**Lattice parameter a, density and Young's modulus across a set of crystals of space group Imm2 that contain antimony**

Calculated with PBEsol in GPAW 26.7.0, the lattice parameter a, density and Young's modulus of 13 crystals of space group Imm2 that contain antimony are collected in the table below.

<table>
<tr><th>crystal</th><th>a (Å)</th><th>density (g/cm³)</th><th>Young's modulus (GPa)</th></tr>
<tr><td>In3SbP2</td><td>4.29</td><td>5.2</td><td>72</td></tr>
<tr><td>AlIn2SbAs2</td><td>4.30</td><td>5.2</td><td>72</td></tr>
<tr><td>AlGa2SbAs2</td><td>4.13</td><td>4.9</td><td>92</td></tr>
<tr><td>Al3Sb2As</td><td>4.25</td><td>4.1</td><td>81</td></tr>
<tr><td>AlB2Sb3</td><td>3.86</td><td>5.4</td><td>135</td></tr>
<tr><td>GaIn4Sb5</td><td>4.55</td><td>5.7</td><td>58</td></tr>
<tr><td>InB2Sb2As</td><td>3.84</td><td>6.1</td><td>137</td></tr>
<tr><td>Al5SbAs4</td><td>4.09</td><td>3.8</td><td>93</td></tr>
<tr><td>Al2GaSb3</td><td>4.34</td><td>4.7</td><td>75</td></tr>
<tr><td>GaIn2Sb3</td><td>4.50</td><td>5.7</td><td>61</td></tr>
<tr><td>In3Sb2P</td><td>4.44</td><td>5.5</td><td>62</td></tr>
<tr><td>Al3SbAs2</td><td>4.13</td><td>3.9</td><td>90</td></tr>
<tr><td>Al2InSbAs2</td><td>4.20</td><td>4.6</td><td>80</td></tr>
</table>

- The highest Young's modulus in the table belongs to InB2Sb2As (137 GPa), the lowest to GaIn4Sb5 (58 GPa).
- Where the Young's modulus is higher, the lattice parameter a is usually smaller.
- Compare Al2GaSb3 and In3SbP2. Although the Young's modulus of Al2GaSb3 is higher (75 GPa against 72 GPa), its lattice parameter a (4.34 Å) is larger than the 4.29 Å of In3SbP2.